The table below lists volume per atom and Grüneisen parameter for 10 crystals that contain zirconium. All values were calculated with PBEsol in VASP 6.6.1.

```
crystal,volume per atom (Å³),Grüneisen parameter at 300 K
ZrHf3Ni4Sn4 (P-43m),18.39,1.6
ZrPdSi (half-Heusler),18.32,1.5
ZrC (rock salt),12.74,1.6
ZrMo2 (cubic Laves),17.83,1.4
LuZrRu2 (Heusler),17.25,1.7
ZrIn3N4 (Pm-3m),12.73,2.3
ZrHf2B6 (R-3m),9.85,1.4
ScZrRu2 (P4/mmm),16.37,1.7
Zr2HfB6 (R-3m),9.97,1.3
ZrHf2C3 (I4/mmm),12.38,1.6
```

The Grüneisen parameter of ZrIn3N4 is the largest here, 2.3. The Grüneisen parameter of Zr2HfB6 is the smallest, 1.3. I see no clear relation between Grüneisen parameter and volume per atom in this table.